Computed distance to the site's neighbours and substitution energy for point defects in crystals that contain indium

Using VASP 6.6.1 with PBE, I obtained the distance to the site's neighbours and substitution energy of 12 point defects in crystals that contain indium, listed in the table below.

```
crystal,crystal structure,defect,mean distance to neighbours (Å),substitution energy (eV)
Sc2GaInO6,R3,"Sn-doped, cell of 40 atoms",2.13,2.01
InTe,rock salt,"Br-doped, cell of 32 atoms",3.22,-0.42
Sc4InN5,I4/m,"Ti-doped, cell of 30 atoms",2.18,0.86
GaInCu2Se4,I-4,"Cd-doped, cell of 32 atoms",2.65,0.45
AlInAsP,P3m1,"Si-doped, cell of 36 atoms",2.49,1.43
In,I-43m,"Mg-doped, cell of 29 atoms",3.63,0.06
InAgAu3,P3m1,"Sn-doped, cell of 30 atoms",3.11,0.08
AlGaIn2O6,R3,"Si-doped, cell of 40 atoms",1.86,2.09
CrInH2O4,Pm,"Sn-doped, cell of 32 atoms",2.24,1.25
In2BAs2P,I-4m2,"Fe-doped, cell of 30 atoms",2.48,-1.30
InCuTe2,I-42d,"Hg-doped, cell of 32 atoms",2.87,0.59
In2PN,P3m1,"C-doped, cell of 36 atoms",2.25,1.62
```

In this set, the substitution energy is highest for Si-doped AlGaIn2O6 and lowest for Fe-doped In2BAs2P. The distance to the site's neighbours and the substitution energy mostly move in opposite directions in this table: a larger distance to the site's neighbours usually goes with a lower substitution energy. This does not hold for Sn-doped InAgAu3 and Fe-doped In2BAs2P. Although the distance to the site's neighbours of Sn-doped InAgAu3 is larger (3.11 Å compared with 2.48 Å), its substitution energy of 0.08 eV is higher than the -1.30 eV of Fe-doped In2BAs2P. Another exception concerns Si-doped AlInAsP and Ti-doped Sc4InN5. Although the distance to the site's neighbours of Si-doped AlInAsP is larger (2.49 Å compared with 2.18 Å), its substitution energy (1.43 eV) is higher than that of Ti-doped Sc4InN5 (0.86 eV). The 3 crystals that contain oxygen have a mean substitution energy of 1.78 eV, compared with 0.37 eV for the others. The defects are neutral, and their energies are for atoms exchanged with the pure elements.